## Worked example: Poisson's ratio, longitudinal speed of sound, Debye temperature and Young's modulus of crystals of three elements

Consider the 12 crystals of three elements in the table below, whose Poisson's ratio, longitudinal speed of sound, Debye temperature and Young's modulus have been obtained from MACE-MPA-0 calculations run in MACE.

```
crystal            Poisson's ratio  longitudinal speed of sound (km/s)  elastic Debye temperature (K)  Young's modulus (GPa)
SnSO (P2_13)                 0.443                               4.201                            181                     30
CdSnO3 (C2/m)                0.376                               4.490                            275                     70
Sr2HgBi2 (Ibam)              0.370                               2.455                            112                     24
CdHg2S3 (Imm2)               0.362                               3.322                            173                     41
Hf3NbO8 (C2/m)               0.322                               6.226                            457                    223
Ba2SnO4 (Pbam)               0.304                               4.541                            308                     93
ScGaO3 (C2/m)                0.301                               7.329                            566                    177
Ga2In3P5 (Imm2)              0.298                               5.209                            320                     88
BaSrAl8 (C2/m)               0.280                               5.375                            347                     72
LiMg2Ga (Heusler)            0.275                               4.433                            310                     44
Ru2SiGe (Pmn2_1)             0.268                               6.233                            478                    273
Cr6AlGa (Pm-3)               0.242                               6.944                            580                    282
```

If we order the crystals by Young's modulus, the longitudinal speed of sound mostly increases along the list, so a higher Young's modulus tends to come with a higher longitudinal speed of sound. Ba2SnO4 and BaSrAl8 go against this tendency. Ba2SnO4 has the higher Young's modulus (93 GPa against 72 GPa), yet its longitudinal speed of sound is lower: 4.541 km/s against 5.375 km/s. The Young's modulus is highest for Cr6AlGa, at 282 GPa, and lowest for Sr2HgBi2, at 24 GPa.